### Table of crystals that contain arsenic: shear modulus and elastic constant C12

Below, the shear modulus and elastic constant C12 of 12 crystals that contain arsenic are shown. These values were obtained from PET-MAD-S 1.6 calculations in UPET 0.3.1. Whether each of these crystals can actually be made is not shown by such calculations. Some are known only on paper.

| crystal | shear modulus (GPa) | C12 (GPa) |
|---|---|---|
| Mg3GaAs (Pm-3m) | 15.07 | 13 |
| K4BeAsP (R3m) | 8.05 | 13 |
| GaAlAs2 (P-4m2) | 39.93 | 24 |
| K2Be2SbAs (P-6m2) | 27.93 | 26 |
| BaCu2AsP (I4mm) | 29.43 | 28 |
| Al7Sb5As2 (R3m) | 30.33 | 35 |
| Ga4Sb3As (P-43m) | 31.70 | 38 |
| GaAs (zinc blende) | 40.76 | 44 |
| CdSiAs2 (R3m) | 22.84 | 46 |
| Ga3In3As2N4 (P3m1) | 39.16 | 77 |
| InIrAs (half-Heusler) | 15.40 | 114 |
| Mg2Cu2AsP (P-6m2) | 17.71 | 115 |

In this table, no clear relation is seen between elastic constant C12 and shear modulus.